Point defects in crystals that contain oxygen: maximum atomic spin moment and maximum gap near the Fermi level

Below, maximum atomic spin moment and maximum gap near the Fermi level for 18 point defects in crystals that contain oxygen. All of it was calculated in SIESTA at the revPBE level. We used structures already relaxed with PBEsol and did not relax them again.

| crystal | crystal structure | defect | max. spin moment of an atom (μB) | max. gap near the Fermi level (eV) |
|---|---|---|---|---|
| MgZn7O8 | Amm2 | Ag-doped, cell of 32 atoms | 0.3 | 0.77 |
| ScTaO4 | I-4m2 | N-doped, cell of 30 atoms | 0.6 | 1.38 |
| BaZrO3 | I4/mcm | 8.33% N | 0.7 | 1.89 |
| Si2SnO6 | C2 | N-doped, cell of 36 atoms | 0.7 | 2.44 |
| SiO2 | P4_12_12 | Si vacancy, cell of 23 atoms | 0.9 | 4.29 |
| SrTiGeO5 | P2_1/c | Ga-doped, cell of 32 atoms | 0.2 | 2.80 |
| ZrHf3O8 | Pmm2 | In-doped, cell of 24 atoms | 0.1 | 4.06 |
| LaSc2BiO6 | R3 | 25% Zr | 0.5 | 1.82 |
| MoPO5 | P4/n | Sn-doped, cell of 28 atoms | 0.6 | 2.14 |
| GaInO3 | P6_3/mmc | Ga vacancy, cell of 29 atoms | 0.5 | 1.53 |
| LiTa2AgO6 | R3 | Ta vacancy (site 2 of 2), cell of 39 atoms | 0.3 | 1.95 |
| BaLi2MgP2O8 | P-3 | Si-doped, cell of 42 atoms | 0.4 | 5.97 |
| K3Mo2IO7 | P6_3/mmc | Nb-doped, cell of 26 atoms | 0.5 | 1.97 |
| Ba2TaAlO6 | P4/mmm | Ta vacancy, cell of 39 atoms | 0.6 | 2.74 |
| ZrTiO4 | I-4m2 | In-doped, cell of 30 atoms | 0.2 | 2.73 |
| CsLiMoO4 | F-43m | Mg-doped, cell of 28 atoms | 0.2 | 4.26 |
| BaSrTi2O6 | Cm | Ti vacancy (site 1 of 2), cell of 29 atoms | 0.7 | 1.71 |
| Cd2SnO4 | Imma | Cd vacancy (6-fold site), cell of 27 atoms | 0.3 | 0.27 |

There is no clear pattern between maximum gap near the Fermi level and maximum atomic spin moment across these crystals. Looking at maximum gap near the Fermi level, the range runs from 0.27 eV for the Cd vacancy in Cd2SnO4 up to 5.97 eV for Si-doped BaLi2MgP2O8.

The Ta vacancy in Ba2TaAlO6 and In-doped ZrTiO4 match in maximum gap near the Fermi level, 2.74 eV to 2.73 eV, yet differ clearly in maximum atomic spin moment, 0.6 μB to 0.2 μB. Averaged over the 3 crystals that contain lithium, the maximum gap near the Fermi level is 4.06 eV, against 2.17 eV for the rest.